### Data on band gaps for crystals of space group P3m1

Calculations with LDA in Elk gave the band gaps shown here for 10 crystals of space group P3m1. All structures had been relaxed with PBEsol before these calculations. The mean atomic mass is not a calculated result. It follows from the chemical formula.

```
crystal,band gap (eV),mean atomic mass (u)
LaScO3,3.473,46.37
YScInN3,1.089,48.45
ZnCdHgS3,0.325,79.09
MgGeN2,0.227,31.24
Al2SbAs,0.204,62.66
AlBSbAs,0.000,58.62
AlSbAsP,0.000,63.66
TiTaN,0.000,80.94
ZnCdHgSe3,0.000,102.55
ZnCdHgTe3,0.000,126.86
```

Crystals with a larger band gap tend to have a lower mean atomic mass. Against the trend, ZnCdHgS3, although its band gap (0.325 eV) is larger than that of AlBSbAs (0.000 eV), has a mean atomic mass of 79.09 u, which is higher than the 58.62 u of AlBSbAs. YScInN3 and MgGeN2 also depart from the tendency. YScInN3 has the larger band gap (1.089 eV vs. 0.227 eV) but the higher mean atomic mass (48.45 u vs. 31.24 u).